### Net spin moment per atom and formation energy of crystals of space group Pc that contain oxygen

Here are 11 crystals of space group Pc that contain oxygen, each with its net spin moment per atom and formation energy. The numbers come from calculations with PBE+U, run in VASP 6.6.1.

| crystal | net moment per atom (μB) | formation energy (eV/atom) |
|---|---|---|
| Na2CoNiO4 | 0.875 | −1.385 |
| FeAg2SiO4 | 0.500 | −1.698 |
| NaCoGe3O8 | 0.308 | −1.944 |
| Na6Cr2O7 | 0.267 | −1.921 |
| K6TiMnO7 | 0.200 | −2.165 |
| Na6TiVO7 | 0.067 | −2.316 |
| K6TiVO7 | 0.067 | −2.342 |
| Rb6TiVO7 | 0.067 | −2.300 |
| Cs6TiVO7 | 0.067 | −2.293 |
| In3FeO6 | 0.000 | −1.877 |
| LiFe2OF5 | 0.000 | −2.590 |

In most cases, the crystals with the larger net spin moment per atom also show the higher formation energy. Compare K6TiMnO7 with In3FeO6. The net spin moment per atom is 0.200 μB for K6TiMnO7 and 0.000 μB for In3FeO6. The formation energy is −2.165 eV/atom for K6TiMnO7 and −1.877 eV/atom for In3FeO6. So K6TiMnO7 has the larger net spin moment per atom but the lower formation energy. On average, the net spin moment per atom is 0.379 μB for the 4 crystals that contain sodium. For the rest, it is 0.129 μB.